Computed values of the minimum direct gap, electron affinity, ionisation energy and surface energy are given for 10 films with (11-20) faces that contain arsenic. We used PBE within VASP.

```
crystal	crystal structure	film	minimum direct gap (eV)	electron affinity (eV)	ionisation energy (eV)	surface energy (J/m²)
AlGa2As3(11-20)	P3m1	8.1 Å	1.3	4.0	5.1	0.6
Ga5As3P2(11-20)	R3m	8.0 Å	1.4	4.0	5.1	0.6
In2AsP(11-20)	R3m	8.6 Å	1.0	4.1	5.1	0.5
Al2Ga2Sb3As(11-20)	R3m	8.7 Å	1.0	4.0	4.8	0.5
Al4BiSbAs2(11-20)	R3m	8.5 Å	1.1	4.0	4.8	0.5
Al2In3As2P3(11-20)	R3m	4.1 Å	2.0	3.6	5.5	0.5
Ga2InSbAs2(11-20)	P3m1	10.7 Å	0.7	4.1	4.8	0.4
HgGeAsN(11-20)	P3m1	7.7 Å	1.0	4.2	5.2	0.3
Mg2AsI(11-20)	R3m	8.8 Å	1.4	3.8	5.1	0.3
GaInAsN(11-20)	P3m1	5.6 Å	0.7	4.6	4.8	0.1
```

- We observe an inverse trend between the minimum direct gap and the electron affinity. Exceptions may occur.
- An exception appears for HgGeAsN(11-20) and Ga2InSbAs2(11-20). Their minimum direct gaps are 1.0 eV and 0.7 eV, so the minimum direct gap of HgGeAsN(11-20) is larger. Their electron affinities are 4.2 eV and 4.1 eV, so the electron affinity of HgGeAsN(11-20) is larger.
- The mean electron affinity is 3.9 eV over the 4 crystals that contain aluminium. It is 4.1 eV over the remaining crystals.
- Among these crystals, the electron affinity is largest for GaInAsN(11-20) (4.6 eV). It is smallest for Al2In3As2P3(11-20) (3.6 eV).